Each row gives the change in volume per atom and distance to the site's neighbours of one of 9 point defects in crystals that contain cadmium, as calculated with PET-OMAD-S+D3(BJ) in UPET.

```
crystal	crystal structure	defect	change in volume (%)	mean distance to neighbours (Å)
MgZn3Cd2O6	C2	25% Sb	1.05	2.123
Mg2ZnCdO4	Amm2	Bi-doped, cell of 32 atoms	-0.16	2.259
Zn3Cd2Se4S	R3m	Ga-doped, cell of 40 atoms	-0.88	2.336
CdHgS2	Pna2_1	Au-doped, cell of 32 atoms	-1.01	2.419
ZnCd3Se4	P-43m	Ga-doped, cell of 32 atoms	0.74	2.423
CdZnS2	P-4m2	25% In	1.65	2.522
Zn4Cd8Te4Se5S3	P1	12.5% Au	-1.34	2.599
ZnCdTe2	P-4m2	25% Ag	-1.62	2.693
ZnCdSeS	R3m	14.3% Br	1.98	2.723
```

Distance to the site's neighbours does not follow change in volume per atom in any clear way across these crystals. The largest change in volume per atom in the table belongs to ZnCdSeS with 14.3% Br (1.98 %), the smallest to ZnCdTe2 with 25% Ag (-1.62 %).